## Computed density and volume per atom of some crystals of space group P6/mmm that contain nickel

For 8 crystals of space group P6/mmm that contain nickel, the following table gives the density and volume per atom. All values were calculated with PBE, using VASP 6.6.1.

```
crystal     density (g/cm³)  volume per atom (Å³)
CaZrNi6Si4              6.0                  13.6
KNi2Hg9                10.8                  25.0
LaNi3Sn2                8.1                  19.0
SrZrNi10                7.8                  13.6
Ni6MoSi6                6.6                  11.9
InNi                    8.2                  17.7
ScNi5                   7.3                  12.9
CaNi5                   6.7                  13.9
```

On the whole, the density is higher where the volume per atom is larger, though the tendency is not without exceptions. Compare CaZrNi6Si4 with ScNi5. The volume per atom of CaZrNi6Si4 is 13.6 Å³, that of ScNi5 12.9 Å³, and yet the density of CaZrNi6Si4 (6.0 g/cm³) is lower than that of ScNi5 (7.3 g/cm³). Density follows directly from two quantities: the mean atomic mass and the volume per atom. Dividing the first, in u, by the second, in Å³, and multiplying by 1.6605 yields g/cm³. No crystal in the table exceeds KNi2Hg9 in density, which reaches 10.8 g/cm³ there, and none falls below CaZrNi6Si4, at 6.0 g/cm³.